# Calculated density of states near the Fermi level and maximum atomic spin moment of point defects in crystals that contain cobalt

The table gives the density of states near the Fermi level and maximum atomic spin moment calculated for 13 point defects in crystals that contain cobalt. The calculations were performed with FLEUR MaX-R8.1 at the PW91 level. The atomic positions and cell parameters had been optimized with PBEsol before these calculations were performed.

```
crystal     crystal structure    defect  DOS within 0.4 eV of the Fermi level (states/eV per atom)  max. spin moment of an atom (μB)
AlCo                CsCl type    25% Ni                                                       0.52                               0.3
Co2B                   I4/mcm    25% Pd                                                       1.04                               1.0
Fe3Co4Ni5                Pmm2    25% Au                                                       0.82                               2.9
NbCo4Mo                 F-43m    25% Fe                                                       1.41                               1.8
Al3CoNiIr                P4mm  16.7% Ge                                                       0.41                               0.5
TiCo2Sn               Heusler    25% Ni                                                       0.69                               1.1
MnCo6Pt                P4/mmm  4.17% Zn                                                       1.44                               2.2
CoNiCu                   P3m1    25% Li                                                       1.04                               1.6
Co2NiCu                  Pmm2    25% Pt                                                       1.09                               1.7
SrCo2P2                I4/mmm    25% Sb                                                       0.70                               0.4
MnCoNi3Pt3               P4mm  16.7% Fe                                                       1.07                               3.4
ZrVCoSi2                I-4m2    25% Ge                                                       0.82                               0.9
FeCo2Ni                P4/mmm    25% Cu                                                       1.07                               2.6
```

On the whole, crystals with a larger maximum atomic spin moment are found to have a higher density of states near the Fermi level. This tendency does not hold for Fe3Co4Ni5 with 25% Au and Co2NiCu with 25% Pt. Although Fe3Co4Ni5 with 25% Au has the larger maximum atomic spin moment of the two (2.9 μB against 1.7 μB), its density of states near the Fermi level, 0.82 states/eV per atom, is lower than that of Co2NiCu with 25% Pt, 1.09 states/eV per atom. The mean maximum atomic spin moment amounts to 2.1 μB for the 6 crystals that contain nickel and to 1.1 μB for the others. The maximum atomic spin moment ranges from 0.3 μB for AlCo with 25% Ni to 3.4 μB for MnCoNi3Pt3 with 16.7% Fe.